## Sheets that contain silicon: ionisation energy, mean nearest-neighbour distance, energy above the bulk and minimum direct gap

This data set lists the ionisation energy, mean nearest-neighbour distance, energy above the bulk and minimum direct gap of 6 sheets that contain silicon. All values were calculated with rVV10 in the unnamed code.

<table>
<tr><th>crystal</th><th>form</th><th>ionisation energy (eV)</th><th>mean nearest-neighbour distance (Å)</th><th>energy above the bulk (J/m²)</th><th>minimum direct gap (eV)</th></tr>
<tr><td>SiSbTe3</td><td>4 layers</td><td>4.870</td><td>2.64</td><td>0.40</td><td>0.52</td></tr>
<tr><td>In2SiS3</td><td>3 layers</td><td>4.944</td><td>2.40</td><td>0.46</td><td>1.84</td></tr>
<tr><td>SiBiTe3</td><td>single layer</td><td>5.472</td><td>2.64</td><td>0.36</td><td>1.54</td></tr>
<tr><td>SiP</td><td>single layer</td><td>5.922</td><td>2.29</td><td>0.36</td><td>1.98</td></tr>
<tr><td>SiS2</td><td>2 layers</td><td>6.617</td><td>2.34</td><td>0.38</td><td>1.89</td></tr>
<tr><td>Al2Si4O11</td><td>single layer</td><td>7.074</td><td>1.64</td><td>0.26</td><td>4.15</td></tr>
</table>

On the whole, energy above the bulk and ionisation energy move in opposite directions: where the energy above the bulk is higher, the ionisation energy tends to be lower. The trend does not hold for SiS2 and SiBiTe3. Although SiS2 has the higher energy above the bulk of the two (0.38 J/m² versus 0.36 J/m²), its ionisation energy of 6.617 eV is higher than that of SiBiTe3 (5.472 eV). At 0.46 J/m², the energy above the bulk of In2SiS3 is the highest in the table, whereas that of Al2Si4O11, at 0.26 J/m², is the lowest.